# Calculated volume per atom and density for crystals of space group Im-3

Using UPET with PET-OMAD-S, we computed the volume per atom and density of 9 crystals of space group Im-3. The table gives the values. The mean atomic mass was not a result of the calculations. It follows from the formula.

```
crystal    volume per atom (Å³)  density (g/cm³)  mean atomic mass (u)
LaOs4As12                 18.33            9.588                105.82
CoSb3                     22.70            7.758                106.05
LaOs4Sb12                 23.69            9.735                138.88
IrSb3                     24.96            9.270                139.38
YOs4Sb12                  23.64            9.549                135.94
LaRu4As12                 18.07            7.798                 84.84
WO3                       13.77            6.989                 57.96
LaFe4P12                  13.70            5.232                 43.18
NbAl12                    16.89            3.152                 32.05
```

The largest volume per atom in the table was found for IrSb3, at 24.96 Å³. The smallest volume per atom was that of LaFe4P12, at 13.70 Å³. There was a general trend in the table for the volume per atom to be larger when the mean atomic mass was higher. The trend did not hold for WO3 and NbAl12: WO3 had the higher mean atomic mass (57.96 u, against 32.05 u for NbAl12), but its volume per atom, 13.77 Å³, was smaller than that of NbAl12, 16.89 Å³. Taking only the 4 crystals that contain antimony gave a mean volume per atom of 23.75 Å³. The other crystals averaged 16.15 Å³.